Computed volume per atom and density across crystals of three elements

For 13 crystals of three elements, the table gives the volume per atom and density. These are calculated values, obtained with optB88-vdW in SIESTA. No calculation is behind the mean atomic mass. It is fixed by the composition given in the formula.

```
crystal           volume per atom (Å³)  mean atomic mass (u)  density (g/cm³)
PtIrW2 (Pmm2)                    15.39                   189           20.371
W2Se3S (Pmm2)                    20.77                   106            8.483
NbMoN2 (R-3m)                    10.64                    54            8.462
ZnSnSb2 (I-42d)                  32.65                   107            5.437
Zn4Se3S (Pmm2)                   20.39                    66            5.400
MgZn5O6 (P31m)                   12.16                    37            5.091
In4Se3S (P-6m2)                  30.01                    91            5.036
Ge7SnSe8 (Cm)                    26.18                    79            4.990
Si3SnC4 (P3m1)                   12.15                    31            4.287
Zn3Sb2P4 (P-43m)                 24.87                    63            4.181
Ti3N2O3 (Cmcm)                   11.63                    27            3.919
BeSiN2 (P-6m2)                    9.82                    16            2.751
Mg3ZnS4 (P-43m)                  22.68                    33            2.439
```

The density spans a range from 2.439 g/cm³ for Mg3ZnS4 up to 20.371 g/cm³ for PtIrW2, which mark the lowest and highest values in the set. There is a general tendency for a higher density to go with a higher mean atomic mass. Do not expect it to hold for every pair. NbMoN2 runs against this trend. Its density is higher than that of In4Se3S (8.462 g/cm³ against 5.036 g/cm³), yet its mean atomic mass is lower (54 u against 91 u). The volume per atom of In4Se3S is 30.01 Å³, that of NbMoN2 only 10.64 Å³. This is why In4Se3S ends up less dense although its atoms are heavier, since density is mass per atom over volume per atom.